**Density and volume per atom calculated for crystals with the antifluorite structure**

Calculated values of the density and volume per atom are reported for 11 crystals with the antifluorite structure. VASP was used throughout, with PBEsol as the method.

```
crystal  density (g/cm³)  volume per atom (Å³)
Li2S                1.69                  15.1
K2S                 1.86                  32.8
Na2S                1.89                  22.9
K2Br                1.93                  45.3
Li2Se               2.93                  17.5
Mg2Ge               3.13                  21.4
Cs2As               3.76                  50.2
K2Ir                4.10                  36.5
Zn2C                7.00                  11.3
In2Au              10.23                  23.1
Ir2P               16.23                  14.2
```

- Within this set, the density and the volume per atom appear to be unrelated.
- Here the density is calculated by dividing the mean atomic mass in u by the volume per atom in Å³ and multiplying the result by 1.6605, which gives the value in g/cm³.
- For Li2S 15.1 Å³, Na2S 22.9 Å³, K2S 32.8 Å³, where one element is replaced by the next heavier member of its group, the volume per atom becomes larger at each step.
- When the crystals are grouped, the 3 that contain potassium show a mean volume per atom of 38.2 Å³, while the remainder show 22.0 Å³.